Calculated effective hole mass, band gap and effective electron mass of crystals that contain gallium

Calculated values (PBEsol+D3(BJ), SIESTA 5.4.2) of the effective hole mass, band gap and effective electron mass are tabulated for 8 crystals that contain gallium. The calculations used structures previously relaxed with PBEsol. The mean atomic mass requires no calculation beyond the formula.

```
crystal	structure	hole mass (mₑ)	mean atomic mass (u)	band gap (eV)	electron mass (mₑ)
AlGa2InAs4	Pm	0.077	73	0.31	0.03
Al2GaIn2As5	R3m	0.091	73	0.33	0.04
Al3Ga2InAs6	P1	0.156	65	1.08	0.07
Al3GaInAs5	Imm2	0.173	64	1.02	0.08
Al2GaP2N	I-4m2	0.254	33	0.34	0.12
AlGa2InP4	Pm	0.237	51	1.24	0.16
GaBSbP	P3m1	0.236	58	0.64	0.32
Al2GaSbP2	I-4m2	0.229	51	0.91	0.33
```

Effective hole mass: maximum for Al2GaP2N (0.254 mₑ), minimum for AlGa2InAs4 (0.077 mₑ). A larger effective hole mass tends to go with a lower mean atomic mass, though not in every case. Against the tendency, the mean atomic mass of GaBSbP is higher than that of Al2GaSbP2 (58 u against 51 u), although GaBSbP has the larger effective hole mass (0.236 mₑ against 0.229 mₑ). Split by whether they contain phosphorus, the crystals give mean effective hole masses of 0.239 mₑ (4 crystals) and 0.124 mₑ (the rest).